**Calculated bulk modulus, mean nearest-neighbour distance and minimum optical phonon frequency of crystals of space group Pm-3m**

Calculations with PBEsol in VASP give the bulk modulus, mean nearest-neighbour distance and minimum optical phonon frequency for the 13 crystals of space group Pm-3m in the table below.

| crystal | bulk modulus (GPa) | mean nearest-neighbour distance (Å) | min. optical phonon at Γ (cm⁻¹) |
|---|---|---|---|
| Ti3InGe | 95 | 2.5246 | -105 |
| Y3TlP4 | 85 | 2.8156 | 23 |
| Sr4Te3S | 38 | 3.2407 | 28 |
| Ca4Te3Se | 43 | 3.1030 | 56 |
| Ca3TeC | 49 | 2.6849 | 76 |
| Y3PbC | 85 | 2.6290 | 90 |
| Hf3PbB | 129 | 2.4727 | 97 |
| Lu4O | 74 | 2.5604 | 109 |
| Ta3InC | 214 | 2.3314 | 118 |
| Ti3AuC | 185 | 2.2384 | 126 |
| Sc3SnC | 109 | 2.4280 | 145 |
| Sc3InN4 | 204 | 2.2620 | 159 |
| Sc3NbN4 | 248 | 2.2122 | 227 |

As a rule of thumb, a larger mean nearest-neighbour distance goes with a lower bulk modulus in this table, with some exceptions. Ta3InC and Ti3AuC go against this. Although Ta3InC has the larger mean nearest-neighbour distance of the two (2.3314 Å and 2.2384 Å), its bulk modulus of 214 GPa is higher than the 185 GPa of Ti3AuC. The bulk modulus ranges from 38 GPa for Sr4Te3S up to 248 GPa for Sc3NbN4. If we take the 3 crystals that contain tellurium, their bulk modulus averages 43 GPa. For the rest of the table the average is 143 GPa.

A negative phonon frequency in a table like this one is the usual way of writing an imaginary frequency. Such a frequency indicates that the structure is unstable in the form in which it was computed.